Table of effective electron mass, effective hole mass and minimum direct gap for crystals of three elements

This table covers 9 crystals of three elements. Its columns hold the effective electron mass, effective hole mass and minimum direct gap, which we obtain from PBEsol calculations in SIESTA. The calculations start from crystal structures that r2SCAN has already relaxed. The mean atomic mass does not come from the calculations. It follows from the formula.

| crystal | electron mass (mₑ) | mean atomic mass (u) | hole mass (mₑ) | minimum direct gap (eV) |
|---|---|---|---|---|
| AlInAs2 (P-4m2) | 0.1 | 73 | 0.126 | 0.79 |
| AlIn4P5 (R3m) | 0.1 | 64 | 0.183 | 1.01 |
| GaB3P4 (Cm) | 0.3 | 28 | 0.277 | 0.76 |
| Sc2InN3 (P-3m1) | 0.5 | 41 | 0.406 | 1.43 |
| Cs4Au6S5 (P31m) | 0.7 | 125 | 2.828 | 2.35 |
| HfSiO4 (R-3m) | 0.8 | 45 | 0.903 | 1.65 |
| ZrHfO4 (R-3m) | 0.8 | 56 | 0.704 | 3.54 |
| KTaO3 (Pnma) | 1.0 | 54 | 1.706 | 1.72 |
| TaVO5 (P2_1/m) | 2.2 | 45 | 2.310 | 1.70 |

On the whole, the crystals with the larger minimum direct gap also have the larger effective hole mass. The tendency fails for ZrHfO4 against TaVO5: the minimum direct gap of ZrHfO4 is larger (3.54 eV versus 1.70 eV), and still its effective hole mass is smaller (0.704 mₑ versus 2.310 mₑ). The minimum direct gap ranges from 0.76 eV for GaB3P4 to 3.54 eV for ZrHfO4. Splitting the table, we find a mean minimum direct gap of 2.15 eV among the 4 crystals that contain oxygen and 1.27 eV among the remaining ones.